Computed defect formation energy and maximum gap near the Fermi level of aluminium vacancies

This entry collects defect formation energy and maximum gap near the Fermi level of 7 aluminium vacancies, each obtained with PBEsol in Quantum ESPRESSO 7.5.

| crystal | crystal structure | defect | defect formation energy (eV) | max. gap near the Fermi level (eV) |
|---|---|---|---|---|
| AlF3 | Cmcm | Al vacancy (site 2 of 2), cell of 23 atoms | 3.6 | 6.61 |
| Al2S3 | R-3c | Al vacancy, cell of 29 atoms | 3.3 | 2.10 |
| Al2SiO5 | P-1 | Al vacancy (site 3 of 4), cell of 31 atoms | 12.9 | 4.97 |
| LaAlO3 | R-3c | Al vacancy, cell of 39 atoms | 12.4 | 3.93 |
| Al3InO6 | R3 | Al vacancy (site 1 of 3), cell of 39 atoms | 11.8 | 3.36 |
| LiAlO2 | P4_12_12 | Al vacancy, cell of 31 atoms | 13.2 | 4.19 |
| Al2O3 | R-3 | Al vacancy (site 3 of 3), cell of 39 atoms | 3.7 | 5.39 |

The defect formation energy of the Al vacancy in LiAlO2, 13.2 eV, is the highest defect formation energy listed, while that of the Al vacancy in Al2S3, 3.3 eV, is the lowest defect formation energy. The defect formation energy and the maximum gap near the Fermi level show no clear relation in this table.

Defect energies are given for neutral defects, with atoms exchanged with the pure elements.